This table collects the band gap and formation energy of 11 crystals that contain gallium. The values come from PBE calculations carried out in Quantum ESPRESSO 7.5. Mean atomic mass is determined by the formula and was not calculated.

```
crystal       structure  band gap (eV)  formation energy (eV/atom)  mean atomic mass (u)
GaAl3N4          P6_3mc           3.38                      -1.151                    26
AlGa2N3          Cmc2_1           2.51                      -0.766                    35
AlGa5N6            P31m           2.12                      -0.628                    38
GaAlP2            F-43m           1.56                      -0.531                    40
Sc3GaInN5           R3m           1.15                      -1.051                    39
Al5GaInAs6P          Cm           1.12                      -0.441                    57
Al3Ga4As4P3         R3m           0.95                      -0.444                    54
Al5GaSb3As2P         Pm           0.53                      -0.296                    63
GaBAs2              R3m           0.20                       0.036                    58
Ga5In3As8          P3m1           0.00                      -0.270                    81
BaGaCuP2          I-4m2           0.00                      -0.596                    67
```

The mean atomic mass and the formation energy broadly increase together across the table. BaGaCuP2 and Al5GaInAs6P depart from this. BaGaCuP2 has the higher mean atomic mass (67 u against 57 u), yet its formation energy is lower (-0.596 eV/atom against -0.441 eV/atom). Of all entries, GaBAs2 has the highest formation energy, at 0.036 eV/atom. GaAl3N4 has the lowest, at -1.151 eV/atom.

Some of these crystals exist only on paper. Calculations of this kind do not show which of them can be made.